# Crystals of space group P2/m that contain platinum: mean nearest-neighbour distance, density and lattice parameter b

The table below lists the mean nearest-neighbour distance, density and lattice parameter b of 13 crystals of space group P2/m that contain platinum, calculated with LDA in VASP 6.6.1. Whereas the other quantities were calculated, the mean atomic mass is fixed by the chemical formula.

```
crystal     mean nearest-neighbour distance (Å)  density (g/cm³)  mean atomic mass (u)   b (Å)
CoPtRu2Si8                               2.3420              6.6                  56.7  3.8134
PtSnS4                                   2.4100              6.3                  73.7  3.6120
HfPtS4                                   2.4216              7.3                  83.6  3.5615
TaPtS4                                   2.4057              7.5                  84.0  3.4712
FeCoNiPt                                 2.5194             13.1                  92.1  2.6005
Fe5Ni2Pt3                                2.4811             13.5                  98.2  2.6076
Co5Ni2Pt3                                2.4407             14.2                  99.7  2.5845
Ni2Cu5Pt3                                2.4874             14.0                 102.0  2.6727
PtSnSe4                                  2.5459              8.0                 104.9  3.8036
Ni3CuPt2                                 2.5119             14.6                 105.0  2.6214
Ni2Pt3Ru5                                2.5364             15.3                 120.8  2.6472
FeNiPtIr                                 2.5797             16.4                 125.5  2.6541
Fe3CoPt8                                 2.6248             18.1                 148.9  3.7898
```

- The largest mean nearest-neighbour distance in the table belongs to Fe3CoPt8, at 2.6248 Å, while the smallest is that of CoPtRu2Si8, at 2.3420 Å.
- On the whole, the mean atomic mass is higher where the mean nearest-neighbour distance is larger.
- FeCoNiPt departs from this tendency: its mean nearest-neighbour distance is larger than that of Co5Ni2Pt3 (2.5194 Å against 2.4407 Å), yet its mean atomic mass is lower (92.1 u against 99.7 u).